A table of surface energy, ionisation energy, electron affinity and mean nearest-neighbour distance for films that contain aluminium

We calculated the surface energy, ionisation energy, electron affinity and mean nearest-neighbour distance of 13 films that contain aluminium with LDA, using CP2K, and collect the results here.

| crystal | crystal structure | film | surface energy (J/m²) | ionisation energy (eV) | electron affinity (eV) | mean nearest-neighbour distance (Å) |
|---|---|---|---|---|---|---|
| Al2S3(0001) | R-3c | 8.2 Å | 0.25 | 7.10 | 4.796 | 2.34 |
| Al2O3(100) | C2/m | 17.4 Å | 0.93 | 7.04 | 2.499 | 1.77 |
| ScZnAlO4(11-20) | R3m | 4.9 Å | 1.00 | 6.10 | 3.606 | 1.83 |
| Al3AsP2(100) | Pmn2_1 | 3.9 Å | 0.86 | 6.06 | 3.921 | 2.29 |
| AlP(10-10) | wurtzite | 16.7 Å | 0.98 | 5.78 | 4.058 | 2.32 |
| Al2PN(11-20) | P3m1 | 5.2 Å | 0.91 | 5.49 | 4.087 | 1.95 |
| AlIn2P3(010) | Cc | 10.5 Å | 0.78 | 5.49 | 4.041 | 2.39 |
| AlB2N3(010) | Cm | 6.6 Å | 1.72 | 5.26 | 2.945 | 1.52 |
| AlInAs2(11-20) | P3m1 | 10.4 Å | 0.65 | 5.24 | 4.043 | 2.47 |
| Al2InSbAs2(100) | Imm2 | 6.3 Å | 0.76 | 5.04 | 4.985 | 2.51 |
| AlSb(110) | zinc blende | 8.8 Å | 0.72 | 5.03 | 4.247 | 2.63 |
| AlIn2SbP2(010) | Imm2 | 8.6 Å | 0.74 | 4.79 | 4.239 | 2.50 |
| AlBBiAs(11-20) | R3m | 5.9 Å | 0.75 | 4.62 | 4.579 | 2.13 |

As a rule, the surface energy is lower where the mean nearest-neighbour distance is larger, with some exceptions. The trend does not hold for Al2InSbAs2(100) and Al2S3(0001). With 2.51 Å against 2.34 Å, Al2InSbAs2(100) has the larger mean nearest-neighbour distance, and still its surface energy, at 0.76 J/m², is higher than that of Al2S3(0001), at 0.25 J/m². AlP(10-10) and Al2PN(11-20) also go against the tendency. The mean nearest-neighbour distance of AlP(10-10) is larger (2.32 Å against 1.95 Å), but its surface energy (0.98 J/m²) is higher than that of Al2PN(11-20) (0.91 J/m²). A similar mean nearest-neighbour distance does not mean a similar surface energy. For Al2S3(0001) and AlP(10-10) the mean nearest-neighbour distance is 2.34 Å and 2.32 Å, but the surface energy is 0.25 J/m² and 0.98 J/m².